**Crystals of three elements: Young's modulus, Grüneisen parameter, entropy at 298 K and mean nearest-neighbour distance**

The table below lists the Young's modulus, Grüneisen parameter, entropy at 298 K and mean nearest-neighbour distance of 10 crystals of three elements, all calculated with PET-OMAD-S in UPET.

```
crystal	Young's modulus (GPa)	Grüneisen parameter at 300 K	entropy at 298 K (J/(K·mol of atoms))	mean nearest-neighbour distance (Å)
TaNbMo2 (Heusler)	149	1.8	32.03	2.767
In3BAs4 (P-43m)	83	0.7	34.53	2.326
AlIn2As3 (I-4m2)	71	0.7	35.85	2.553
MgSO4 (Cmcm)	125	1.1	15.06	1.571
CaCd2As2 (P-3m1)	75	1.4	40.29	2.758
La2PTe (P4/mmm)	52	2.7	42.73	3.099
HfNbC2 (P4/mmm)	397	1.8	18.96	2.258
Mg2TeSe (P-4m2)	30	0.2	37.01	2.642
Cu4I3Cl (P-43m)	44	1.6	43.43	2.427
ZrHf2C3 (Immm)	371	1.5	20.06	2.307
```

Young's modulus and entropy at 298 K tend to move in opposite directions here. The crystals with a higher Young's modulus mostly show a lower entropy at 298 K. Compare La2PTe and Mg2TeSe: La2PTe has a Young's modulus of 52 GPa and Mg2TeSe one of 30 GPa, so La2PTe has the higher Young's modulus. Its entropy at 298 K is higher, though: 42.73 J/(K·mol of atoms) for La2PTe, 37.01 J/(K·mol of atoms) for Mg2TeSe. ZrHf2C3 and MgSO4 are another exception: ZrHf2C3 has the higher Young's modulus (371 GPa against 125 GPa), yet its entropy at 298 K is higher (20.06 J/(K·mol of atoms) against 15.06 J/(K·mol of atoms)). HfNbC2 has the highest Young's modulus in the table at 397 GPa, and Mg2TeSe the lowest at 30 GPa.